The table below lists the band gap, density and volume per atom of 18 crystals that contain hydrogen, all calculated with PBEsol in VASP.

```
crystal,band gap (eV),density (g/cm³),volume per atom (Å³)
AlGaAu6H12 (R-3m),0.000,8.1,13.207
TbH2 (fluorite),0.000,7.7,11.584
NaAgPtH4 (I-4m2),0.000,7.0,11.181
NbSnH4 (R-3m),0.000,6.9,8.598
GaInTe2H2 (Pmm2),0.000,6.5,18.901
CaHfH6 (C2/m),0.000,6.1,7.597
BaInH3 (cubic perovskite),0.000,5.6,15.221
Zn2AgH3O (P4/mmm),0.000,5.6,10.996
ZnHF (half-Heusler),1.885,4.9,9.727
RbZnH3 (cubic perovskite),0.000,4.3,11.805
Ti4H5 (P-42m),0.000,4.1,8.808
Sr2AsH (P4/mmm),0.000,4.1,25.544
SrCaGa2H2F8 (I4/mmm),4.526,3.8,13.266
Sr2AlGaSi2H2 (Pm),0.195,3.8,18.254
SrCaAsH (Pmmm),0.000,3.6,23.518
Rb4HCl3 (I4/mmm),3.324,2.8,33.618
NaHO (Cmcm),2.985,2.1,10.356
MgB2H8 (P4_2nm),5.098,1.0,8.333
```

No crystal here has a volume per atom above that of Rb4HCl3, 33.618 Å³, and none falls below that of CaHfH6, 7.597 Å³. We find no obvious pattern linking the density to the volume per atom across the table. Mean atomic mass divided by volume per atom gives the density. With u for mass and Å³ for volume, the factor 1.6605 turns this into g/cm³. On average, the volume per atom comes to 20.146 Å³ for the 4 crystals that contain strontium and to 12.852 Å³ for the rest. Some of these crystals exist only on paper, and calculations of this kind do not reveal which of them can be made.